Tabulated band gap, effective hole mass and effective electron mass of crystals of three elements

For 7 crystals of three elements, the band gap, effective hole mass and effective electron mass were calculated with LDA in GPAW 26.7.0. The results are given in the following table. Prior to these calculations, all structures were relaxed with r2SCAN+rVV10. It should be kept in mind that the mean atomic mass follows from the composition and was not calculated.

```
crystal    structure  band gap (eV)  mean atomic mass (u)  hole mass (mₑ)  electron mass (mₑ)
Ge2Bi2Se5      P-3m1            0.3                   106            0.23               0.143
GeSn3Se4      Cmc2_1            0.6                    93            0.36               0.228
Ge5Sn3Se8         Cm            0.7                    84            0.44               0.277
MoTeSe        P6_3mc            0.7                   101            1.18               0.554
W2Te3S            Cm            0.8                   130            1.42               0.625
Ge4Se3S          P-1            0.8                    70            1.20               0.248
SnPb3O6           R3            1.8                    84            1.15               0.784
```

The effective hole mass ranges from 0.23 mₑ for Ge2Bi2Se5 to 1.42 mₑ for W2Te3S. The data indicate that effective hole mass and band gap tend to increase together. A larger effective hole mass is mostly accompanied by a larger band gap. This does not hold for W2Te3S and SnPb3O6. The effective hole mass is 1.42 mₑ for W2Te3S and 1.15 mₑ for SnPb3O6, whereas the band gap is 0.8 eV for W2Te3S and 1.8 eV for SnPb3O6, so that the band gap of W2Te3S is smaller. Averaged over the 4 crystals that contain germanium, the effective hole mass is 0.56 mₑ. For the others, the average is 1.25 mₑ.